We calculated the net spin moment per atom, formation energy and band gap on the k-point mesh of 9 crystals of space group R-3m that contain oxygen. The method was PBE+U, and the program was VASP 6.6.1. Gaps under 0.1 eV are given as zero.

```
crystal      net moment per atom (μB)  formation energy (eV/atom)  gap on the k-point mesh (eV)
K2FeSe2O6                        0.00                      -1.672                           3.8
VAl3Ag4O8                        0.12                      -2.041                           0.1
Zn3FeNi3O8                       0.13                      -1.402                           0.0
Ca5HfMn4O15                      0.00                      -2.707                           1.1
SrV3CoO8                         0.00                      -2.424                           1.4
MnFe3Co2O8                       0.93                      -1.662                           0.0
Mn3Pb2O8                         0.69                      -1.727                           1.0
Mn3NiCu2O8                       0.79                      -1.561                           0.0
K2MnSe2O6                        0.00                      -1.771                           3.7
```

- In most cases, a crystal with a larger band gap on the k-point mesh has a smaller net spin moment per atom. This is a tendency, not a law.
- VAl3Ag4O8 and Mn3Pb2O8 are a counterexample. With 1.0 eV against 0.1 eV, Mn3Pb2O8 has the larger band gap on the k-point mesh. But its net spin moment per atom is larger: 0.69 μB, against 0.12 μB for VAl3Ag4O8.
- The net spin moment per atom averages 0.48 μB over the 5 crystals that contain manganese. Over the other crystals it averages 0.06 μB.